Below are ionisation energy and minimum direct gap for 8 films that contain oxygen, as obtained from calculations with PBEsol in Quantum ESPRESSO 7.5.

| crystal | crystal structure | film | ionisation energy (eV) | minimum direct gap (eV) |
|---|---|---|---|---|
| SiO2(001) | P4_12_12 | 10.6 Å | 8.08 | 3.7 |
| TiO2(10-11) | P6_222 | 7.8 Å | 7.92 | 3.6 |
| HfSnO4(010) | – | 7 Å, O at the surface | 7.75 | 2.3 |
| Ga2O3(10-11) | R-3c | 8.3 Å | 7.39 | 2.0 |
| V2SO4(010) | – | 12 Å, S at the surface | 6.68 | 1.3 |
| ZrO2(101) | P4_2/nmc | 5.9 Å | 6.66 | 4.0 |
| TaNO(100) | P2_1/c | 4.9 Å | 6.64 | 1.2 |
| YAlO3(11-20) | R-3c | 5.3 Å | 6.39 | 4.1 |

In this table, ionisation energy and minimum direct gap appear unrelated.